Every value in the table below is a calculated one: UPET was used with PET-OMAD-S to obtain the distance to the site's neighbours and change in volume per atom of 17 oxygen-doped crystals that contain carbon.

| crystal | crystal structure | defect | mean distance to neighbours (Å) | change in volume (%) |
|---|---|---|---|---|
| TaVC | P3m1 | O-doped, cell of 27 atoms | 2.119 | −0.28 |
| Si3C | P3m1 | O-doped, cell of 36 atoms | 2.145 | 0.04 |
| V3CN2 | P-3m1 | O-doped, cell of 24 atoms | 2.178 | 0.20 |
| Ti2CN | R-3m | O-doped, cell of 28 atoms | 2.183 | 0.20 |
| Nb2Cr2CN | P4mm | O-doped, cell of 24 atoms | 2.196 | 0.03 |
| HfMoC | P3m1 | O-doped, cell of 27 atoms | 2.207 | −0.26 |
| NbMo2CN2 | P-6m2 | O-doped, cell of 24 atoms | 2.208 | 0.32 |
| TaNb3C2 | P3m1 | O-doped, cell of 24 atoms | 2.209 | −0.52 |
| WC | WC type | O-doped, −1.5% biaxial strain in the (0001) plane, cell of 36 atoms | 2.210 | 0.11 |
| Ta2W3CN4 | P-6m2 | O-doped, cell of 40 atoms | 2.227 | −0.28 |
| TaMoC2 | P-6m2 | O-doped, cell of 48 atoms | 2.240 | −0.18 |
| Sc2C | CdI2 type | O-doped, cell of 27 atoms | 2.247 | −2.14 |
| Ta2W2CN3 | P3m1 | O-doped, cell of 32 atoms | 2.256 | 0.48 |
| WMoC2 | P-3m1 | O-doped, cell of 36 atoms | 2.259 | 0.14 |
| TaMoCN | P-6m2 | O-doped, cell of 32 atoms | 2.260 | 0.63 |
| TiWCS | P-6m2 | O-doped, cell of 32 atoms | 2.435 | −2.09 |
| TiWPC | R3m | O-doped, cell of 28 atoms | 2.511 | −0.74 |

The distance to the site's neighbours ranges from 2.119 Å for O-doped TaVC up to 2.511 Å for O-doped TiWPC. The distance to the site's neighbours and the change in volume per atom seem to vary independently in this set of crystals, with no clear pattern linking them.

If we separate out the 3 crystals that contain titanium, their distance to the site's neighbours averages 2.376 Å, against 2.212 Å for the others. The distance to the site's neighbours of O-doped TaMoC2, 2.240 Å, is close to the 2.247 Å of O-doped Sc2C, but the two crystals are clearly apart in change in volume per atom, with −0.18 % and −2.14 %.